The table lists the longitudinal speed of sound, lattice parameter a, elastic constant C13 and maximum zone-centre phonon frequency without LO shift of 10 crystals of space group P6_3/mmc that contain carbon. All values were calculated with MACE-MPA-0 in MACE.

```
crystal   longitudinal speed of sound (km/s)  a (Å)  C13 (GPa)  max. phonon at Γ, no LO shift (cm⁻¹)
V4ZnC3                                   8.2  2.937      166.8                                629.74
Ti2RuC                                   6.0  2.978      112.1                                520.14
Ta3CrC2                                  5.3  3.094      137.2                                633.29
Ta3VC2                                   5.3  3.114      170.5                                647.34
HfTa3C2                                  4.8  3.122      163.2                                608.83
Hf2RuC                                   4.5  3.204       99.5                                456.96
Ta4Al3C6                                 6.8  3.223      167.5                                874.11
Zr2RuC                                   5.4  3.246       93.3                                484.39
Nb4Al3C6                                 8.5  3.251      173.1                                823.65
Ti2Al3C4                                10.1  3.252      118.8                                835.26
```

A higher maximum zone-centre phonon frequency without LO shift usually goes with a higher elastic constant C13 in this table. Ti2Al3C4 goes against this. Its maximum zone-centre phonon frequency without LO shift is higher than that of V4ZnC3 (835.26 cm⁻¹ against 629.74 cm⁻¹). Yet its elastic constant C13 is lower (118.8 GPa against 166.8 GPa). Mean elastic constant C13: 101.6 GPa for the 3 crystals that contain ruthenium, 156.7 GPa for the others. Ti2RuC 112.1 GPa, Zr2RuC 93.3 GPa, Hf2RuC 99.5 GPa. Here one element moves down its group, but the elastic constant C13 neither rises nor falls all the way. The elastic constant C13 spans from 93.3 GPa for Zr2RuC to 173.1 GPa for Nb4Al3C6.